The table below gives the calculated substitution energy, change in volume per atom and distance to the site's neighbours of 9 silicon-doped crystals that contain sulfur, obtained with PET-OMat-S in UPET 0.3.1.

| crystal | crystal structure | defect | substitution energy (eV) | change in volume (%) | mean distance to neighbours (Å) |
|---|---|---|---|---|---|
| Li3BS3 | Pnma | Si-doped, cell of 28 atoms | 0.743 | 1.744 | 2.1380 |
| Lu4P2S3 | P-6m2 | Si-doped, cell of 27 atoms | 1.587 | 0.961 | 3.0990 |
| AlInS3 | R-3 | Si-doped, cell of 30 atoms | 2.008 | −0.072 | 2.3706 |
| PtS | P4_2/mmc | Si-doped, cell of 32 atoms | 1.058 | 0.421 | 2.3268 |
| ZnS | zinc blende | Si-doped, cell of 32 atoms | 4.350 | 1.299 | 2.4161 |
| BPS4 | I-4 | Si-doped, cell of 30 atoms | −0.175 | 2.981 | 2.1492 |
| Cu2GeS3 | Imm2 | Si-doped, cell of 30 atoms | −0.680 | −0.968 | 2.1848 |
| Hf3As2S3 | P-62m | Si-doped, cell of 24 atoms | 1.375 | −0.248 | 2.8612 |
| Zr2CS | P6_3/mmc | Si-doped, cell of 32 atoms | 2.176 | 3.007 | 2.5177 |

Of these crystals, Si-doped ZnS has the highest substitution energy, at 4.350 eV, whilst Si-doped Cu2GeS3 has the lowest substitution energy, at −0.680 eV. In most cases a crystal with a larger distance to the site's neighbours also has a higher substitution energy. Compare Si-doped Lu4P2S3 and Si-doped ZnS: 3.0990 Å against 2.4161 Å for the distance to the site's neighbours, but 1.587 eV against 4.350 eV for the substitution energy, so the substitution energy of Si-doped Lu4P2S3 is lower despite its larger distance to the site's neighbours. Si-doped Cu2GeS3 and Si-doped Li3BS3 go against the tendency too. Although the distance to the site's neighbours of Si-doped Cu2GeS3 (2.1848 Å) is larger than that of Si-doped Li3BS3 (2.1380 Å), the substitution energy of Si-doped Cu2GeS3 (−0.680 eV) is lower than that of Si-doped Li3BS3 (0.743 eV).